Here we look at 7 iridium-doped crystals that contain sulfur. The table shows their gap between filled and empty levels, distance to the site's neighbours and change in volume per atom. We calculated these values with r2SCAN, using the unnamed code.

```
crystal    crystal structure                      defect  gap between filled and empty levels (eV)  mean distance to neighbours (Å)  change in volume (%)
In2S3                   R-3c  Ir-doped, cell of 30 atoms                                      0.79                            2.407                 -2.47
ZnS                   P6_3mc  Ir-doped, cell of 48 atoms                                      0.69                            2.361                  0.15
CdS              zinc blende  Ir-doped, cell of 32 atoms                                      0.63                            2.376                 -1.39
SnS                     Pnma  Ir-doped, cell of 32 atoms                                      0.54                            2.390                 -1.73
SnS2                   Fd-3m  Ir-doped, cell of 24 atoms                                      0.02                            2.376                 -1.16
Cu2ZnSnS4                I-4  Ir-doped, cell of 32 atoms                                      0.00                            2.280                 -2.15
CuInS2                 I-42d  Ir-doped, cell of 40 atoms                                      0.00                            2.297                 -1.71
```

Let us start with the change in volume per atom. Ir-doped ZnS has the largest change in volume per atom in the table, at 0.15 %. Ir-doped In2S3 has the smallest, at -2.47 %. The distance to the site's neighbours and the change in volume per atom do not follow each other in any clear way. Knowing one does not tell you the other in this table.